This table gives the substitution energy, change in volume per atom and density of states near the Fermi level of 13 zinc-doped crystals, as obtained from PBEsol calculations carried out in VASP.

```
crystal    crystal structure                                                             defect  substitution energy (eV)  change in volume (%)  DOS within 0.4 eV of the Fermi level (states/eV per atom)
AgInTe2                 R-3m                                         Zn-doped, cell of 28 atoms                     0.502                 -1.66                                                        0.5
Sc3AlN                 Pm-3m                                         Zn-doped, cell of 35 atoms                     0.448                 -0.17                                                        0.4
InB2As2P                P3m1                                         Zn-doped, cell of 24 atoms                    -0.379                  3.64                                                        0.1
AlAgTe2                 P3m1                                         Zn-doped, cell of 36 atoms                    -0.382                 -0.19                                                        0.2
Zr2Ga                 I4/mcm                                         Zn-doped, cell of 24 atoms                     1.092                 -0.16                                                        1.0
SrAl4                 I4/mmm                                         Zn-doped, cell of 25 atoms                    -0.126                 -0.80                                                        0.3
NaCu2            cubic Laves                                         Zn-doped, cell of 24 atoms                    -0.368                  0.85                                                        0.3
CoNi3Si8               Pm-3m                                         Zn-doped, cell of 24 atoms                     3.209                  3.42                                                        0.3
GaB5As3P3               P3m1                                         Zn-doped, cell of 36 atoms                     0.493                  2.82                                                        0.1
Zr2InC              P6_3/mmc                                         Zn-doped, cell of 32 atoms                     1.041                 -0.73                                                        0.4
LiMgPtSn               F-43m                                         Zn-doped, cell of 32 atoms                     0.638                 -0.65                                                        0.3
Zr3Ag                 P4/mmm  Zn-doped, −1% biaxial strain in the (001) plane, cell of 32 atoms                    -0.652                 -0.37                                                        1.2
InPt5P                P4/mmm                                         Zn-doped, cell of 28 atoms                     0.143                 -1.23                                                        0.2
```

In this table, the density of states near the Fermi level and the substitution energy show no clear relation to each other. The substitution energy is highest for Zn-doped CoNi3Si8 (3.209 eV) and lowest for Zn-doped Zr3Ag (-0.652 eV).